### Young's modulus and density for a set of crystals of space group C2/m

Below are Young's modulus and density of 19 crystals of space group C2/m, calculated with PET-OMat-S using UPET.

```
crystal     Young's modulus (GPa)  density (g/cm³)
Na3Li2Cl5                    37.9              2.1
CsYMg8                       27.6              2.3
Sc7AlN8                     351.3              4.2
Sc4GaN5                     305.2              4.7
Sc2AlGaN4                   286.3              4.9
HfNbAl6                     203.1              5.4
AlNi2Cu3O6                  144.4              5.5
ScAlInN3                    293.6              5.8
CsYAg8                       23.6              6.6
Ni2AsP                      134.1              6.9
Zr2Si3Pb                    147.6              6.9
Tl2BiSbTe4                   33.3              7.2
MgAlMo4                     161.4              7.4
ZrMo3N4                     252.9              8.4
HgPdPtTe3                    49.2              9.6
Al5Co2Ir3                   238.9             10.6
Ti2Ta3C5                    452.9             10.7
TaCu                        135.1             13.2
PdIr4                       400.4             19.8
```

Density does not follow Young's modulus in any clear way here. The highest density in the table belongs to PdIr4, at 19.8 g/cm³, and the lowest to Na3Li2Cl5, at 2.1 g/cm³.